# Memo on shear modulus and Poisson's ratio of crystals that contain nickel

This memo covers 7 crystals that contain nickel. For each one the table gives the shear modulus and Poisson's ratio, calculated with PET-OMat-S in UPET.

| crystal | structure | shear modulus (GPa) | Poisson's ratio |
|---|---|---|---|
| CoNiPt2 | Cmmm | 94 | 0.279 |
| MnFe2Ni3 | Pmma | 71 | 0.233 |
| NiCu4Ag3 | Pmm2 | 31 | 0.382 |
| Ni3Ru | Cu3Au type | 86 | 0.317 |
| TaNi3 | I4/mmm | 90 | 0.323 |
| HfVNi4 | Pmmn | 59 | 0.346 |
| Al3NiCu2 | P-3m1 | 45 | 0.349 |

I find the highest shear modulus for CoNiPt2, 94 GPa, and the lowest shear modulus for NiCu4Ag3, 31 GPa. I see a tendency for the Poisson's ratio to run against the shear modulus: where the shear modulus is higher, the Poisson's ratio is mostly lower. An example against the trend: TaNi3 has a higher shear modulus than MnFe2Ni3, 90 GPa compared with 71 GPa, and still a higher Poisson's ratio, 0.323 compared with 0.233.